Table of mean nearest-neighbour distances for crystals of four elements

Using VASP, the mean nearest-neighbour distances of the 10 crystals of four elements collected in this table were computed with PBE. No calculation is involved in the mean atomic mass, which follows from the composition given by the formula.

| crystal | mean atomic mass (u) | mean nearest-neighbour distance (Å) |
|---|---|---|
| Co2NiPdO4 (P2/m) | 43 | 1.89 |
| Al2BiAsO6 (Pm) | 43 | 1.88 |
| Ba3Ti2RuO9 (P4/mmm) | 50 | 2.17 |
| Al2Ga2As3N (Cm) | 54 | 2.17 |
| Hf2GeSnO8 (I-4m2) | 56 | 1.90 |
| HfSn3S4O4 (Cmmm) | 61 | 2.25 |
| Ti3Ta3Al2C4 (P-3m1) | 66 | 2.27 |
| Cs2Ca2Br5Cl (I4/mmm) | 78 | 3.07 |
| CdHg3Te2S2 (Cmm2) | 129 | 2.68 |
| GeSnBi4Te8 (C2/m) | 146 | 3.07 |

There is a general tendency for the mean nearest-neighbour distance to be larger where the mean atomic mass is higher. One deviation concerns Hf2GeSnO8 and Ba3Ti2RuO9, where the mean atomic mass is higher for Hf2GeSnO8 (56 u, compared with 50 u for Ba3Ti2RuO9) but the mean nearest-neighbour distance of Hf2GeSnO8 (1.90 Å) is smaller than that of Ba3Ti2RuO9 (2.17 Å).